# Calculated density, volume per atom and refractive index at 589 nm of crystals of three elements

For 12 crystals of three elements, the density, volume per atom and refractive index at 589 nm were calculated with PBEsol using GPAW, and the results are collected in the table below.

| crystal | density (g/cm³) | volume per atom (Å³) | refractive index at 589 nm |
|---|---|---|---|
| Mg3BN3 (P4/mmm) | 2.8 | 10.7 | 2.33 |
| MgSiAs2 (I-42d) | 3.6 | 23.4 | 4.46 |
| B2AsP (P-4m2) | 4.2 | 12.5 | 3.39 |
| Mn4Al5Co (P4/mmm) | 5.5 | 12.5 | 2.30 |
| SrSiO3 (cubic perovskite) | 5.5 | 9.8 | 2.04 |
| Ge4Te3Se (Pm) | 6.2 | 25.2 | 3.89 |
| Mn3WO6 (R-3) | 6.3 | 11.7 | 1.79 |
| ZrVN2 (P4/mmm) | 6.8 | 10.4 | 1.15 |
| TiCoGe (P-62m) | 7.5 | 13.3 | 3.37 |
| Lu3ScSb4 (Pm-3m) | 8.4 | 26.3 | 3.60 |
| Fe2CoGe (F-43m) | 9.0 | 11.3 | 2.70 |
| NbCo2Ag (Heusler) | 10.0 | 13.2 | 3.60 |

Of the crystals listed, MgSiAs2 has the highest refractive index at 589 nm (4.46) and ZrVN2 the lowest (1.15). There is a broad tendency for a larger volume per atom to go with a higher refractive index at 589 nm. The tendency does not hold for Mn4Al5Co and Fe2CoGe. The volume per atom is 12.5 Å³ for Mn4Al5Co and 11.3 Å³ for Fe2CoGe, while the refractive index at 589 nm is 2.30 and 2.70 respectively, so the refractive index at 589 nm of Mn4Al5Co is lower.